For 6 crystals of space group Amm2 I calculated the band gaps with PBEsol, running the calculations in VASP. The table lists the results. The structures used here had already been relaxed with r2SCAN. The mean atomic mass is not a result of the calculations. It follows directly from each formula.

| crystal | band gap (eV) | mean atomic mass (u) |
|---|---|---|
| Ca2NbBiO6 | 3.18 | 48 |
| Sr2NbBiO6 | 3.35 | 57 |
| Ba2NbBiO6 | 0.61 | 67 |
| VW2N3 | 0.00 | 77 |
| NbPb2BiO6 | 1.70 | 81 |
| AlGa3Sb3As | 0.00 | 85 |

The band gap and the mean atomic mass tend to run against each other: where the band gap is larger, the mean atomic mass is mostly lower. Sr2NbBiO6 has a larger band gap than Ca2NbBiO6 (3.35 eV against 3.18 eV), yet its mean atomic mass is higher (57 u against 48 u).